Below are band gap and effective hole mass for 14 crystals of four elements. The values were computed with LDA, using ABINIT. The crystal structures were relaxed beforehand with PBEsol. The mean atomic mass is not a calculated result. It follows from the formula.

| crystal | structure | mean atomic mass (u) | band gap (eV) | hole mass (mₑ) |
|---|---|---|---|---|
| Ti4Ni3PtGe4 | P-43m | 71 | 0.33 | 0.78 |
| Ti4NiPt3Ge4 | P-43m | 94 | 0.73 | 0.70 |
| Y2Tl2Te3S | Cm | 125 | 0.77 | 0.38 |
| KAg2PS4 | I-42m | 52 | 1.07 | 0.56 |
| YTlTeS | C2/m | 113 | 1.26 | 0.41 |
| Y2Tl2TeS3 | Cm | 101 | 1.32 | 0.53 |
| YAl2InN4 | P3m1 | 39 | 1.38 | 0.49 |
| Al2GaAsP2 | I-4m2 | 43 | 1.42 | 0.25 |
| MgZnSeS | P3m1 | 50 | 1.51 | 0.49 |
| Na3Sc2InS6 | C2/m | 39 | 1.51 | 0.49 |
| ScAl2InN4 | P3m1 | 34 | 1.62 | 0.59 |
| ZrTiPb2O6 | Amm2 | 65 | 2.21 | 0.55 |
| K2TaPO6 | Fm-3m | 39 | 2.84 | 1.31 |
| RbKIBr | P4/mmm | 83 | 3.75 | 1.07 |

No clear connection between effective hole mass and band gap is apparent here.